# Table of static permittivity and density for crystals that contain bromine

The table lists the static permittivity and density of 10 crystals that contain bromine, as calculated with r2SCAN in the unnamed plane-wave code.

| crystal | structure | static relative permittivity | density (g/cm³) |
|---|---|---|---|
| Ba2IBrF2 | P4mm | 8.78 | 5.17 |
| Bi2IBrO2 | Pmn2_1 | 31.18 | 7.42 |
| K2BrCl | P4/mmm | 5.11 | 2.38 |
| CsKPdBr4 | Pmmm | 4.98 | 3.68 |
| Ca2AuBrO2 | R-3m | 8.70 | 5.43 |
| Ac4AsPH4Br2 | C2/m | 15.27 | 7.13 |
| CsCdBr3 | P6_3/mmc | 9.79 | 4.57 |
| Ag3IBr2 | P-3m1 | 14.14 | 6.57 |
| Na3CuBr4 | P-43m | 4.32 | 3.00 |
| Ag3Br2Cl | P-3m1 | 11.99 | 6.19 |

On the whole, a higher static permittivity goes together with a higher density in this table. An exception is found in CsCdBr3 and Ca2AuBrO2: although the static permittivity of CsCdBr3 is higher (9.79 against 8.70), its density is lower than that of Ca2AuBrO2 (4.57 g/cm³ against 5.43 g/cm³). The 3 crystals that contain iodine have a mean density of 6.39 g/cm³, while the others have a mean of 4.63 g/cm³. The density is highest for Bi2IBrO2, at 7.42 g/cm³, and lowest for K2BrCl, at 2.38 g/cm³.